Results for crystals that contain sulfur: minimum direct gaps

The table below lists the minimum direct gaps of 6 crystals that contain sulfur, as calculated with LDA (VWN) in FLEUR MaX-R8.1. Prior to these calculations, all structures were relaxed with PBE+D3(BJ). The mean atomic mass listed in the table is obtained from the formula and not from the calculations.

```
crystal,structure,mean atomic mass (u),minimum direct gap (eV)
SiS2,I-42d,31,2.76
Mo2SeS3,Pmn2_1,61,1.25
Mo2SeS3,P2_1/m,61,1.25
WMoS4,Pmma,68,1.39
InS,P-6m2,73,0.49
In2SeS,P6_3mc,85,0.36
```

The minimum direct gap tends to decrease as the mean atomic mass increases. Crystals whose mean atomic mass is higher mostly show a smaller minimum direct gap. The tendency is not followed by WMoS4 and Mo2SeS3 (Pmn2_1). Here WMoS4 has the higher mean atomic mass, 68 u compared with 61 u, while its minimum direct gap of 1.39 eV is larger than the value of 1.25 eV for Mo2SeS3 (Pmn2_1).